**A table of mean nearest-neighbour distance, band gap and effective electron mass for crystals of space group F-43m that contain oxygen**

For 17 crystals of space group F-43m that contain oxygen, the table gives the mean nearest-neighbour distance, band gap and effective electron mass. These are calculated values, obtained with r2SCAN in VASP 6.6.1.

| crystal | mean nearest-neighbour distance (Å) | band gap (eV) | electron mass (mₑ) |
|---|---|---|---|
| Cd4SiSnO8 | 1.9439 | 1.15 | 0.2 |
| ZnCdRh4O8 | 2.0429 | 1.18 | 0.8 |
| MgCr4CoO8 | 1.9783 | 1.77 | 2.0 |
| Zn4SiSnO8 | 1.8795 | 2.01 | 0.3 |
| HgSO4 | 1.5851 | 2.27 | 0.5 |
| LaScTiSnO6 | 2.1263 | 2.71 | 0.9 |
| BaCaZrTiO6 | 2.1544 | 2.89 | 0.6 |
| NaSrHfNbO6 | 2.1603 | 2.99 | 0.5 |
| SrCaHfTiO6 | 2.1294 | 3.02 | 0.7 |
| SrHfTiPbO6 | 2.1459 | 3.04 | 0.8 |
| SrCaHfPbO6 | 2.2212 | 3.27 | 0.3 |
| Mg4ZrSnO8 | 2.0051 | 3.31 | 0.4 |
| BaSrScTaO6 | 2.1846 | 3.63 | 0.6 |
| K2GaBO4 | 1.9304 | 4.17 | 0.4 |
| TiGeO4 | 1.7573 | 4.79 | 4.1 |
| HfSiO4 | 1.6704 | 5.37 | 0.6 |
| SiCO4 | 1.4019 | 6.28 | 0.7 |

- The mean nearest-neighbour distance spans from 1.4019 Å for SiCO4 to 2.2212 Å for SrCaHfPbO6.
- The mean nearest-neighbour distance and the band gap do not show any clear connection across these crystals.
- The mean nearest-neighbour distance of Cd4SiSnO8 (1.9439 Å) is close to that of K2GaBO4 (1.9304 Å), yet their band gap differs clearly, at 1.15 eV and 4.17 eV.